Density, formation energy and mean nearest-neighbour distance of crystals that contain nitrogen

This table holds density, formation energy and mean nearest-neighbour distance for 8 crystals that contain nitrogen. The values come from optB88-vdW calculations run in VASP 6.6.1.

```
crystal   structure  density (g/cm³)  formation energy (eV/atom)  mean nearest-neighbour distance (Å)
ZrMoN2         P312              8.0                      -1.111                                 2.23
NbMoN2        P-6m2              8.4                      -0.867                                 2.21
TaMoN2     P6_3/mmc             12.0                      -0.842                                 2.19
MoN        P6_3/mmc              9.0                      -0.594                                 2.17
WMoN2          P3m1             12.5                      -0.491                                 2.17
AlIn2BN4         Cm              5.7                      -0.374                                 1.80
InBN2         P-4m2              6.3                      -0.089                                 1.79
BSbN2         P-6m2              5.3                       1.471                                 1.99
```

The formation energy and the mean nearest-neighbour distance tend to move in opposite directions: a higher formation energy usually comes with a smaller mean nearest-neighbour distance. BSbN2 and AlIn2BN4 go against this. The formation energy is 1.471 eV/atom for BSbN2 and -0.374 eV/atom for AlIn2BN4, while the mean nearest-neighbour distance is 1.99 Å for BSbN2 and 1.80 Å for AlIn2BN4, so BSbN2 has the larger mean nearest-neighbour distance despite its higher formation energy. ZrMoN2 tops the table in mean nearest-neighbour distance with 2.23 Å, while InBN2 comes last with 1.79 Å.